## Comparison of films with (11-20) faces that contain carbon by band gap and ionisation energy

The 7 films with (11-20) faces that contain carbon in the table were treated with PBE in CP2K 2026.2, and their band gap and ionisation energy are given as calculated. Before these calculations, the geometries were relaxed with PBEsol.

| crystal | crystal structure | film | band gap (eV) | ionisation energy (eV) |
|---|---|---|---|---|
| ScAlTeC(11-20) | R3m | 7.6 Å | 0.67 | 4.2 |
| SnC(11-20) | wurtzite | 3.6 Å, H-capped | 3.98 | 5.3 |
| Ga4C3(11-20) | R-3m | 8.4 Å | 0.41 | 4.4 |
| Si2PbC3(11-20) | P3m1 | 6.6 Å | 0.39 | 5.0 |
| SiGe5C2(11-20) | P3m1 | 9.0 Å | 0.19 | 4.5 |
| GeSn3C2(11-20) | P3m1 | 3.8 Å | 0.63 | 4.9 |
| ZrSiC2(11-20) | P6_3mc | 8.2 Å | 0.92 | 3.7 |

At the top of the ionisation energy scale stands SnC(11-20) with 5.3 eV, at the bottom ZrSiC2(11-20) with 3.7 eV. Knowing the band gap of a crystal in this set says little about its ionisation energy.